The following table lists 11 sulfur-doped crystals together with their change in volume per atom, substitution energy and distance to the site's neighbours, values that were obtained from SevenNet-l3i5 calculations carried out in SevenNet 0.13.0.

```
crystal     crystal structure                                                              defect  change in volume (%)  substitution energy (eV)  mean distance to neighbours (Å)
BN                   wurtzite                                           S-doped, cell of 36 atoms                   3.5                       4.0                             1.85
AlN                  P6_3/mmc                                           S-doped, cell of 48 atoms                   2.9                       3.9                             2.23
Sr2MgReO6               Fm-3m                                           S-doped, cell of 40 atoms                   3.3                       3.6                             2.26
Ba2NaTa3O9              P-3m1                                           S-doped, cell of 30 atoms                   2.6                       3.5                             2.40
K2NaCl3                 P-3m1                                           S-doped, cell of 24 atoms                   1.2                       3.2                             3.16
SiGe                   P2_1/m  S-doped, −1.2% biaxial strain in the (001) plane, cell of 32 atoms                   0.1                       0.4                             2.49
Ti3NbAl2C2               P3m1                                           S-doped, cell of 32 atoms                   2.5                       0.2                             2.32
AlGa2In3N6                 Cm                                           S-doped, cell of 36 atoms                   3.0                       0.0                             2.34
Ga2InAsP2                P3m1                                           S-doped, cell of 24 atoms                   0.6                      -0.3                             2.54
AlAgTe2                 I-42d                                           S-doped, cell of 32 atoms                  -2.3                      -0.6                             2.50
Al3AsN2                  Imm2                                           S-doped, cell of 30 atoms                  -0.5                      -1.2                             2.39
```

Of all the crystals listed, S-doped K2NaCl3 shows the largest distance to the site's neighbours (3.16 Å), while the smallest distance to the site's neighbours belongs to S-doped BN (1.85 Å). In most cases, a crystal whose change in volume per atom is larger than that of another has the smaller distance to the site's neighbours of the two, though some pairs depart from this pattern. The comparison between S-doped K2NaCl3 and S-doped Al3AsN2 does not fit this picture. The change in volume per atom of S-doped K2NaCl3 is 1.2 %, larger than the -0.5 % of S-doped Al3AsN2, but the distance to the site's neighbours of S-doped K2NaCl3 is larger, at 3.16 Å compared with 2.39 Å. The 4 crystals that contain nitrogen have a mean distance to the site's neighbours of 2.20 Å, while the remaining ones have a mean of 2.52 Å.

The defects considered here are neutral, and their energies refer to atoms exchanged with the pure elements.